This table covers 10 point defects in crystals that contain gold. For each one it gives the change in volume per atom and distance to the site's neighbours. We calculated these with PBEsol, using GPAW.

```json
[
  {"crystal": "CuAu", "crystal structure": "P4/mmm", "defect": "25% Ag", "change in volume (%)": 4.89, "mean distance to neighbours (Å)": 2.778},
  {"crystal": "AlGaAu", "crystal structure": "I-4m2", "defect": "25% Ag, +4.5% biaxial strain in the (001) plane", "change in volume (%)": -0.04, "mean distance to neighbours (Å)": 2.647},
  {"crystal": "Cu3Au3Sn2", "crystal structure": "Amm2", "defect": "16.7% Zn", "change in volume (%)": -0.15, "mean distance to neighbours (Å)": 2.856},
  {"crystal": "Cu2AuSn3", "crystal structure": "P6_3/mmc", "defect": "In-doped, cell of 36 atoms", "change in volume (%)": -0.19, "mean distance to neighbours (Å)": 2.762},
  {"crystal": "Rb3Au3Sb2", "crystal structure": "R-3m", "defect": "Pb-doped, cell of 32 atoms", "change in volume (%)": -0.35, "mean distance to neighbours (Å)": 3.140},
  {"crystal": "Na4MgAu", "crystal structure": "I422", "defect": "Cd-doped, cell of 24 atoms", "change in volume (%)": -0.78, "mean distance to neighbours (Å)": 2.762},
  {"crystal": "Co2AuSn", "crystal structure": "P-6m2", "defect": "25% Pd", "change in volume (%)": -1.12, "mean distance to neighbours (Å)": 2.555},
  {"crystal": "InAuTe2", "crystal structure": "R3m", "defect": "14.3% Si", "change in volume (%)": -1.12, "mean distance to neighbours (Å)": 2.762},
  {"crystal": "RbAu", "crystal structure": "CsCl type", "defect": "6.25% Pt", "change in volume (%)": -1.15, "mean distance to neighbours (Å)": 3.411},
  {"crystal": "CuAu5Sn6", "crystal structure": "P-3m1", "defect": "20% Pd", "change in volume (%)": -2.83, "mean distance to neighbours (Å)": 2.754}
]
```

Looking at the distance to the site's neighbours and the change in volume per atom together, we find no clear relation between them. Compare CuAu with 25% Ag and In-doped Cu2AuSn3. Their distance to the site's neighbours is nearly equal, at 2.778 Å and 2.762 Å. Their change in volume per atom differs clearly, at 4.89 % and −0.19 %.